Calculated density of states near the Fermi level, lattice parameter c and density of crystals of the NiAs type

For 9 crystals of the NiAs type, the density of states near the Fermi level, lattice parameter c and density were calculated with SIESTA 5.4.2 at the PBEsol level. The results are given in the table.

| crystal | DOS within 0.2 eV of the Fermi level (states/eV per atom) | c (Å) | density (g/cm³) |
|---|---|---|---|
| KS | 1.1 | 9.1846 | 2.2 |
| LuTe | 0.8 | 7.6690 | 9.5 |
| AsTe | 0.6 | 7.5408 | 6.5 |
| TiTe | 0.7 | 7.2256 | 7.0 |
| TiSe | 0.6 | 6.8172 | 6.3 |
| TaP | 0.3 | 6.6817 | 11.4 |
| ScAs | 0.2 | 6.5611 | 4.8 |
| TiS | 0.6 | 6.4191 | 4.6 |
| PdSb | 0.5 | 5.5793 | 9.2 |

Among the crystals listed, the density of states near the Fermi level is highest for KS, at 1.1 states/eV per atom, and lowest for ScAs, at 0.2 states/eV per atom. Where the lattice parameter c is larger, the density of states near the Fermi level is mostly higher too. A departure from this tendency is seen for TaP and TiS. Although the lattice parameter c of TaP (6.6817 Å) is larger than that of TiS (6.4191 Å), its density of states near the Fermi level is lower, at 0.3 states/eV per atom against 0.6 states/eV per atom.